Calculated volume per atom and formation energy for crystals that contain nitrogen

In this experiment 18 crystals that contain nitrogen were calculated with PET-MAD-S 1.6 in UPET, and their volume per atom and formation energy are set out below. The mean atomic mass is not a calculated result. It follows directly from the chemical formula.

| crystal | structure | volume per atom (Å³) | formation energy (eV/atom) | mean atomic mass (u) |
|---|---|---|---|---|
| Pd2IN | P4_2 | 21.61 | 0.429 | 88 |
| Na2BrN | P-6m2 | 21.24 | -0.907 | 35 |
| AlIn3P2N2 | Imm2 | 19.03 | -0.260 | 58 |
| Ga2PN | Pmc2_1 | 15.38 | -0.413 | 46 |
| Zr3Hf2Si2N3 | Immm | 14.93 | -1.148 | 73 |
| GeSn5N8 | I-4 | 14.36 | 0.174 | 56 |
| Mg2SbN3 | Cmc2_1 | 13.61 | -0.545 | 35 |
| Ge3Sn3N8 | C2 | 13.07 | 0.067 | 49 |
| TaWN2 | P3m1 | 12.37 | -0.505 | 98 |
| Al2InN3 | Cm | 11.95 | -1.092 | 35 |
| Zr5HfN6 | P-6m2 | 11.94 | -1.968 | 60 |
| AlGa4InN6 | P3m1 | 11.87 | -0.694 | 42 |
| ZrHfN2 | P-3m1 | 11.78 | -1.942 | 74 |
| Al5Ga2AsN8 | P-42m | 11.10 | -0.989 | 29 |
| ZrHfMo2N4 | P2/m | 11.07 | -1.070 | 65 |
| TaN | NiAs type | 10.62 | -1.078 | 97 |
| HfTiN2 | R-3m | 10.62 | -1.939 | 64 |
| ZrTi2NbN4 | Cmmm | 10.59 | -1.735 | 42 |

The volume per atom and the formation energy broadly go together: crystals whose volume per atom is larger mostly have a higher formation energy. Na2BrN and Ge3Sn3N8 do not fit the pattern. With 21.24 Å³, Na2BrN has a larger volume per atom than Ge3Sn3N8 with 13.07 Å³, yet the formation energy of Na2BrN (-0.907 eV/atom) is lower than that of Ge3Sn3N8 (0.067 eV/atom). Pd2IN shows the highest formation energy in the table (0.429 eV/atom), Zr5HfN6 the lowest (-1.968 eV/atom).